For 15 crystals that contain aluminium, we report the density and mean nearest-neighbour distance as obtained from calculations with SevenNet-0+D3(BJ), run in SevenNet 0.13.0. The column with the mean atomic mass is taken from the formula of each crystal rather than from the calculations.

```
crystal      structure  density (g/cm³)  mean nearest-neighbour distance (Å)  mean atomic mass (u)
AlIn2SbAs2        Imm2              5.1                                2.596                    88
AlInSbAs          Pmm2              4.9                                2.577                    85
Al2SbP             R3m              3.6                                2.423                    52
Al3GaSbAs2P       Amm2              4.1                                2.419                    57
Al5As2P3           R3m              3.0                                2.377                    38
NbAlPb2O6         I4mm              8.5                                2.087                    63
AlGaIn2N4          I-4              6.0                                1.978                    48
LaLuAl2O6         Imm2              7.4                                1.973                    46
YAlO3             R-3c              5.3                                1.966                    33
AlInO3        P6_3/mmc              5.7                                1.948                    38
LuYAl2O6         P-3m1              6.0                                1.930                    41
MgZrAl2O6          R32              4.7                                1.912                    27
Al3InO6             Pc              5.2                                1.903                    29
AlGaO3              R3              5.2                                1.892                    29
LiAlO2        P4_12_12              2.6                                1.807                    16
```

Across the table, crystals with a higher mean atomic mass tend to have a larger mean nearest-neighbour distance as well, although the trend is not strict. Set against Al5As2P3, LaLuAl2O6 breaks the pattern: with 46 u its mean atomic mass is higher than the 38 u of Al5As2P3, but with 1.973 Å its mean nearest-neighbour distance is smaller than the 2.377 Å of Al5As2P3. In addition, the data set shows NbAlPb2O6 with a higher mean atomic mass than Al2SbP (63 u and 52 u, respectively), and NbAlPb2O6 still ends up with a smaller mean nearest-neighbour distance, 2.087 Å as opposed to 2.423 Å.